Calculated elastic constant C12, density of states near the Fermi level and elastic constant C44 of crystals that contain lead

For 9 crystals that contain lead, the elastic constant C12, density of states near the Fermi level and elastic constant C44 were calculated with PBEsol, using VASP 6.6.1. The results are given in the following table.

```
crystal  structure  C12 (GPa)  DOS within 0.2 eV of the Fermi level (states/eV per atom)  C44 (GPa)
PtPb2     fluorite       64.0                                                      0.493       10.4
CaPbBi2     P4/mmm       40.9                                                      0.597       19.4
GeSnPb2      P-4m2       20.7                                                      0.203       21.4
Na2CdPb      F-43m       23.5                                                      0.184       22.8
GeSn2Pb      P-4m2       23.1                                                      0.153       25.4
WPb2        P6_222       73.4                                                      0.627       37.0
Li2AgPb      F-43m       42.6                                                      0.265       39.4
Li2CuPb      F-43m       42.3                                                      0.259       48.1
TaNi2Pb    Heusler      174.2                                                      0.468       65.3
```

The density of states near the Fermi level and the elastic constant C12 tended to rise together: where the density of states near the Fermi level was higher, the elastic constant C12 was usually higher as well. An exception to this tendency was CaPbBi2: its density of states near the Fermi level was higher than that of Li2AgPb (0.597 states/eV per atom against 0.265 states/eV per atom), yet its elastic constant C12 was lower (40.9 GPa against 42.6 GPa). The density of states near the Fermi level ranged from 0.153 states/eV per atom for GeSn2Pb to 0.627 states/eV per atom for WPb2.